**Crystals of space group P2/m and their Poisson's ratio, volume per atom and longitudinal speed of sound**

Listed here are 11 crystals of space group P2/m with their Poisson's ratio, volume per atom and longitudinal speed of sound, calculated with PET-OMat-S in UPET.

```
crystal	Poisson's ratio	volume per atom (Å³)	longitudinal speed of sound (km/s)
BaSrMg4Sb4	0.235	32.02	4.0
GaAlSb2	0.257	30.62	4.1
FeRuSb4	0.236	21.12	4.7
Sc4FeCo3Rh4	0.321	15.24	5.2
MnFe2Pt3	0.308	14.30	4.4
Al3Ni2Ag	0.324	13.69	5.6
Co2NiRuSi8	0.363	13.61	6.7
Zr6CN5	0.252	12.30	7.7
Fe2Ni8PdPt	0.293	11.81	5.2
Sc2AlInN4	0.256	11.18	8.0
FeNi2	0.282	11.08	5.7
```

The largest volume per atom in the table is that of BaSrMg4Sb4, 32.02 Å³. The smallest is that of FeNi2, 11.08 Å³. Where the longitudinal speed of sound is higher, the volume per atom is usually smaller. Compare Co2NiRuSi8 and Fe2Ni8PdPt. The longitudinal speed of sound is 6.7 km/s for Co2NiRuSi8 and 5.2 km/s for Fe2Ni8PdPt. The volume per atom of Co2NiRuSi8, 13.61 Å³, is nevertheless larger than that of Fe2Ni8PdPt, 11.81 Å³.